Calculated substitution energy, distance to the site's neighbours and gap between filled and empty levels are given for 7 silicon-doped crystals. The calculations were done with r2SCAN+D3(BJ) in the unnamed code.

| crystal | crystal structure | defect | substitution energy (eV) | mean distance to neighbours (Å) | gap between filled and empty levels (eV) |
|---|---|---|---|---|---|
| SrTiO3 | I4/mcm | Si-doped, cell of 40 atoms | 11.064 | 2.34 | 0.542 |
| YScInN3 | I4mm | Si-doped, cell of 30 atoms | 4.568 | 2.59 | 0.281 |
| ZrZnN2 | P3m1 | Si-doped, cell of 36 atoms | 4.343 | 2.50 | 0.537 |
| Bi2Te3 | R-3m | Si-doped, cell of 35 atoms | 3.037 | 3.00 | 0.000 |
| GaInAs2 | R3m | Si-doped, cell of 28 atoms | 1.631 | 2.43 | 0.000 |
| Bi2Te2S | R-3m | Si-doped, cell of 35 atoms | 1.505 | 2.97 | 0.226 |
| AsPO4 | Pnma | Si-doped, cell of 48 atoms | 0.932 | 1.62 | 0.833 |

In most cases, a larger distance to the site's neighbours goes with a smaller gap between filled and empty levels. Exceptions may occur. One exception is Si-doped YScInN3 compared with Si-doped GaInAs2: Si-doped YScInN3 has the larger distance to the site's neighbours of the two (2.59 Å against 2.43 Å), yet its gap between filled and empty levels is larger (0.281 eV against 0.000 eV).

The defects are neutral. Their energies are given for atoms exchanged with the pure elements.